## Density and volume per atom for a set of crystals that contain phosphorus

Calculations with BLYP, carried out in the unnamed plane-wave code, provide the density and volume per atom of the 7 crystals that contain phosphorus listed in the table below. The column for the mean atomic mass is derived from the formula of each crystal rather than from the calculations.

| crystal | density (g/cm³) | mean atomic mass (u) | volume per atom (Å³) |
|---|---|---|---|
| BPO4 (I-4) | 2.584 | 18 | 11.3 |
| BP (zinc blende) | 2.859 | 21 | 12.1 |
| GaPO4 (I-4) | 2.808 | 27 | 16.2 |
| AlPO4 (I-4) | 2.026 | 20 | 16.7 |
| Al3As2P (Imm2) | 3.104 | 44 | 23.3 |
| Ga3As2P (Imm2) | 4.495 | 65 | 24.0 |
| In3As2P (Imm2) | 4.803 | 88 | 30.3 |

- The density ranges from 2.026 g/cm³ for AlPO4 to 4.803 g/cm³ for In3As2P.
- As a general tendency, rather than a rule, the crystals with a higher density are also those with a higher mean atomic mass.
- Compared with AlPO4, BPO4 has the higher density (2.584 g/cm³ against 2.026 g/cm³) and nevertheless the lower mean atomic mass (18 u against 20 u), contrary to the tendency.
- The volume per atom of AlPO4 is 16.7 Å³, compared with 11.3 Å³ for BPO4. This alone explains why AlPO4 is the less dense of the two despite its heavier atoms, since density is obtained by dividing the mean atomic mass by the volume per atom.
- Among the 3 crystals that contain arsenic, the density averages 4.134 g/cm³, whereas the remaining crystals average 2.569 g/cm³.

BLYP usually gives volumes slightly larger than measured ones, and therefore densities that are slightly too low.